The table reports work function and maximum atomic spin moment for 12 films with (100) faces. These values were not measured but calculated, with LDA in VASP 6.6.1. The crystal structures had previously been relaxed with PBEsol.

| crystal | crystal structure | film | work function (eV) | max. spin moment of an atom (μB) |
|---|---|---|---|---|
| VPt3(100) | I4/mmm | 5.8 Å | 5.322 | 1.39 |
| Th5Mn4Pd6Si10(100) | – | 10 Å, Mn at the surface | 4.204 | 2.54 |
| MgMnGe(100) | P4/nmm | 9.6 Å | 4.449 | 2.47 |
| AlCoPt(100) | I4mm | 6.9 Å | 4.974 | 1.76 |
| FeNi3(100) | I4/mmm | 7.0 Å | 5.063 | 2.89 |
| Co2C(100) | Pnnm | 8.6 Å | 4.978 | 0.74 |
| FeNi(100) | P4/nmm | 7.3 Å | 4.666 | 2.73 |
| CsMnP(100) | P4/nmm | 9.5 Å | 2.442 | 2.38 |
| MnFeNi2(100) | I-4m2 | 3.5 Å | 4.561 | 3.71 |
| CaMnSi(100) | P4/nmm | 3.9 Å | 3.029 | 2.68 |
| LaCeMg4Zn4(100) | – | 9 Å, Ce at the surface | 3.610 | 0.94 |
| MnGaNi2(100) | I4/mmm | 5.6 Å | 4.740 | 3.70 |

Within this set, the work function cannot be inferred from the maximum atomic spin moment, as no clear trend connects the two. When the table is divided into the 4 crystals that contain nickel and the others, mean maximum atomic spin moments of 3.26 μB and 1.86 μB are found, respectively.